This table collects band gap and lattice parameter a for 7 crystals of space group I-4m2 that contain carbon, all obtained from r2SCAN+rVV10 calculations in VASP 6.6.1.

```
crystal  band gap (eV)   a (Å)
Ge2CO2           1.869  3.1376
Sn2CO2           0.572  3.4876
Ge2Pb3C          0.000  4.2230
Si2CO2           3.185  2.9378
Ti2CO2           1.157  3.2839
Ge2Sn3C          0.000  4.0606
Si3Ge2C          0.000  3.6218
```

As a rule, the lattice parameter a is smaller for the crystals whose band gap is larger. Series with one element exchanged down a group: Si2CO2 2.9378 Å, Ge2CO2 3.1376 Å, Sn2CO2 3.4876 Å. The lattice parameter a rises at each step. Averaged over the 4 crystals that contain oxygen, the lattice parameter a is 3.2117 Å. Over the remaining crystals it is 3.9685 Å.